### Crystals that contain rhenium: calculated formation energy and mean nearest-neighbour distance

This table reports calculated formation energy and mean nearest-neighbour distance for 9 crystals that contain rhenium. The calculations used MACE-MPA-0 in MACE.

```
crystal            formation energy (eV/atom)  mean nearest-neighbour distance (Å)
Re7Mo3 (P3m1)                            0.14                                2.753
Nb2Re (Fmmm)                            −0.12                                2.709
NbReW (Cmme)                            −0.07                                2.708
Ru5Re3 (Pmm2)                           −0.04                                2.685
TaReTe2S2 (Imm2)                        −0.57                                2.519
Sr2TiReO6 (Fm-3m)                       −2.74                                2.149
MgReN2 (P6_3/mmc)                       −0.36                                2.142
ReMoB2 (I-4m2)                          −0.34                                2.087
ReB2 (P6_3/mmc)                         −0.44                                1.969
```

For the majority of entries, a larger mean nearest-neighbour distance is accompanied by a higher formation energy. Comparing TaReTe2S2 with ReMoB2 gives a counterexample. The mean nearest-neighbour distance of TaReTe2S2 (2.519 Å) exceeds that of ReMoB2 (2.087 Å), while the formation energy of TaReTe2S2 (−0.57 eV/atom) is lower than that of ReMoB2 (−0.34 eV/atom). With 2.753 Å, Re7Mo3 shows the largest mean nearest-neighbour distance of the crystals listed, whereas ReB2 shows the smallest mean nearest-neighbour distance, 1.969 Å. For Sr2TiReO6 and MgReN2, the mean nearest-neighbour distance is almost the same (2.149 Å versus 2.142 Å), whereas the formation energy differs distinctly (−2.74 eV/atom versus −0.36 eV/atom).